The table below lists the elastic constant C44, elastic constant C11, Young's modulus and volume per atom of 14 crystals of space group F-43m that contain silver, calculated with PET-OMat-S in UPET 0.3.1.

```
crystal	C44 (GPa)	C11 (GPa)	Young's modulus (GPa)	volume per atom (Å³)
ZnBe4Ag	86.85	245	215	10.41
AlAgRhRu	87.97	203	136	14.77
AlAgPtRu	74.75	203	123	15.15
CoCuAgMo	71.55	245	97	13.78
AlCoAgIr	73.57	170	78	14.24
MgScTlAg	41.15	79	69	21.02
AlFeNiAg	57.22	140	69	13.77
ScAlCdAg	46.92	85	65	19.24
MgTiTlAg	42.68	84	64	19.66
MgHfTlAg	34.28	88	58	20.94
MgZrTlAg	35.34	86	57	21.18
Li2InAg	34.26	51	50	17.91
Li2CdAg	22.80	41	22	17.92
GdAgHgPt	13.91	83	18	21.38
```

Where the volume per atom is larger, the elastic constant C44 is mostly lower. For MgScTlAg (volume per atom 21.02 Å³, elastic constant C44 41.15 GPa) and Li2CdAg (volume per atom 17.92 Å³, elastic constant C44 22.80 GPa), the tendency fails: the larger volume per atom belongs to MgScTlAg, yet its elastic constant C44 is higher.

The tendency is broken again by AlAgRhRu and AlFeNiAg. With 14.77 Å³, the volume per atom of AlAgRhRu is larger than the 13.77 Å³ of AlFeNiAg, whereas its elastic constant C44 is higher, at 87.97 GPa compared with 57.22 GPa. At 21.38 Å³, the volume per atom of GdAgHgPt is the largest listed here. The smallest value, 10.41 Å³, is that of ZnBe4Ag. Among the 4 crystals that contain magnesium, the volume per atom averages 20.70 Å³, while the others average 15.86 Å³.